# Worked example: basal-plane lattice thermal conductivity at 300 K and volume per atom of crystals of space group R-3m that contain phosphorus

Below you will find 6 crystals of space group R-3m that contain phosphorus, together with their basal-plane lattice thermal conductivity at 300 K and volume per atom. These numbers were calculated using UPET and PET-OMat-S.

| crystal | basal-plane lattice thermal conductivity at 300 K (W/(m K)) | volume per atom (Å³) |
|---|---|---|
| BP | 377 | 11.8 |
| Ca2PI | 3 | 30.0 |
| Ca2PBr | 3 | 27.5 |
| Ba2PBr | 2 | 38.4 |
| Ba2PI | 1 | 41.4 |
| K4BeP2 | 1 | 32.7 |

The basal-plane lattice thermal conductivity at 300 K and the volume per atom tend to move in opposite directions in this table, although not without exception. Compare Ba2PBr with K4BeP2. Although Ba2PBr has the higher basal-plane lattice thermal conductivity at 300 K of the two (2 W/(m K) and 1 W/(m K)), its volume per atom of 38.4 Å³ is larger than the 32.7 Å³ of K4BeP2. Of the crystals in the table, Ba2PI has the largest volume per atom, at 41.4 Å³, and BP has the smallest, at 11.8 Å³.